What follows is a table of 11 films that contain iron. For each, the density of states near the Fermi level and maximum atomic spin moment come from calculations with WC, carried out in SIESTA 5.4.2. The atomic positions and cell shapes come from an earlier relaxation with PBEsol, a different method from the one used for the values themselves.

```
crystal        crystal structure    film  DOS within 0.2 eV of the Fermi level (states/eV per atom)  max. spin moment of an atom (μB)
Fe2MoB4(001)                Immm  18.8 Å                                                       0.49                             1.843
Fe2O3(0001)                 R-3c   6.6 Å                                                       0.72                             3.553
Fe2CoNi(110)              P4/mmm   8.1 Å                                                       0.75                             2.983
Fe5Co4Ni(110)             P4/mmm   4.0 Å                                                       0.75                             2.958
Al3Fe2(001)               I4/mmm  14.2 Å                                                       0.83                             0.016
Fe2NiPt(110)                Pmmm   6.4 Å                                                       0.87                             2.988
V2FeRu(110)               P4/mmm   4.1 Å                                                       0.87                             0.850
Fe3Si(110)                 Fm-3m   5.9 Å                                                       0.91                             2.635
FeBi2(101)                I4/mcm  10.9 Å                                                       0.92                             2.686
Fe2Ni3Pt(110)             P4/mmm   7.3 Å                                                       1.09                             3.071
FeCoNi(100)                 I4mm   3.7 Å                                                       1.17                             2.991
```

No crystal here exceeds Fe2O3(0001) in maximum atomic spin moment, which reaches 3.553 μB, and none falls below Al3Fe2(001), at 0.016 μB. Among these crystals, no consistent link between the maximum atomic spin moment and the density of states near the Fermi level stands out. Although Fe2CoNi(110) and FeCoNi(100) share almost the same maximum atomic spin moment, 2.983 μB and 2.991 μB, the density of states near the Fermi level of Fe2CoNi(110) is 0.75 states/eV per atom and that of FeCoNi(100) is 1.17 states/eV per atom.